# Computed minimum direct gaps for crystals that contain oxygen

We calculated the minimum direct gaps of 11 crystals that contain oxygen. The method was G0W0@LDA. The calculations ran in ABINIT. The crystal structures were relaxed beforehand with LDA. The mean atomic mass is not a result of the calculations. It follows from the formula.

```
crystal         structure  minimum direct gap (eV)  mean atomic mass (u)
CO2                 Fd-3m                      6.7                    15
TiSiO4               Cmmm                      2.9                    23
TiOF2              P4/mmm                      4.2                    25
SnSiO4               Cmmm                      4.6                    35
HfSiO4               Cmmm                      4.1                    45
SrZrO3   cubic perovskite                      5.6                    45
BaTiO3   cubic perovskite                      3.3                    47
Cu2O                Pn-3m                      1.3                    48
ZrHfO4              P-4m2                      6.3                    56
SrHfO3   cubic perovskite                      6.2                    63
Ag2O                Pn-3m                      1.1                    77
```

Compare the minimum direct gap with the mean atomic mass. No clear pattern appears. Split the table into two groups. The 3 crystals that contain hafnium have a mean minimum direct gap of 5.5 eV. The rest have a mean of 3.7 eV.